### Band gaps of crystals of space group P-6m2

We begin with a table of 18 crystals of space group P-6m2 and their band gaps. The values come from calculations with HSE06, carried out in VASP. The crystal structures were relaxed beforehand with PBE+D3(BJ), a different method from the one used for these values. Unlike the other columns, the mean atomic mass does not come from the calculations but from the formula of each crystal.

| crystal | mean atomic mass (u) | band gap (eV) |
|---|---|---|
| W2TeSe3 | 122.03 | 0.9 |
| PtTeS | 118.25 | 0.0 |
| HfWTe2S2 | 113.61 | 0.0 |
| GaInTe2 | 109.94 | 0.7 |
| WMoSe4 | 99.28 | 1.3 |
| GaTe | 98.66 | 0.8 |
| W2TeS3 | 98.58 | 0.3 |
| W3MoSe4S4 | 90.97 | 1.0 |
| WMoS4 | 68.01 | 1.4 |
| WMoO4 | 57.30 | 1.0 |
| AlB3As4 | 44.89 | 0.0 |
| SnC3 | 38.69 | 0.0 |
| AlGa3B2P6 | 36.97 | 0.0 |
| GeSiC2 | 31.18 | 2.1 |
| BeGeN2 | 27.41 | 0.0 |
| Al2PN | 24.74 | 1.2 |
| B5SbN6 | 21.65 | 0.0 |
| AlB7N8 | 13.42 | 4.6 |

No clear connection between the mean atomic mass and the band gap can be seen among the crystals listed. Consider WMoO4 1.0 eV, WMoS4 1.4 eV, WMoSe4 1.3 eV. One element is replaced by the next one down the same group, yet the band gap shows no steady trend along the way.